Each row below is one of 9 crystals that contain germanium, with its mean nearest-neighbour distance and density of states near the Fermi level as calculated by VASP 6.6.1 using PBE.

<table>
<tr><th>crystal</th><th>mean nearest-neighbour distance (Å)</th><th>DOS within 0.2 eV of the Fermi level (states/eV per atom)</th></tr>
<tr><td>Ca2CdGe (Fmmm)</td><td>3.1911</td><td>0.3</td></tr>
<tr><td>ZrTaSiGe (Pmmm)</td><td>2.6719</td><td>0.5</td></tr>
<tr><td>NbGe2Sn (Pmm2)</td><td>2.6658</td><td>0.4</td></tr>
<tr><td>HfPtGe2 (Pmn2_1)</td><td>2.6447</td><td>0.4</td></tr>
<tr><td>PdPt3Ge4 (Pm)</td><td>2.5156</td><td>0.3</td></tr>
<tr><td>Si4Ge3 (C2/m)</td><td>2.5063</td><td>0.3</td></tr>
<tr><td>Ge3Sn3C2 (R3m)</td><td>2.2764</td><td>0.2</td></tr>
<tr><td>Si2Ge3C (P3m1)</td><td>2.2108</td><td>0.1</td></tr>
<tr><td>SrGeCO (P3m1)</td><td>2.1309</td><td>1.0</td></tr>
</table>

The highest density of states near the Fermi level in this set belongs to SrGeCO (1.0 states/eV per atom). The lowest belongs to Si2Ge3C (0.1 states/eV per atom). For these crystals, mean nearest-neighbour distance and density of states near the Fermi level vary largely independently of each other.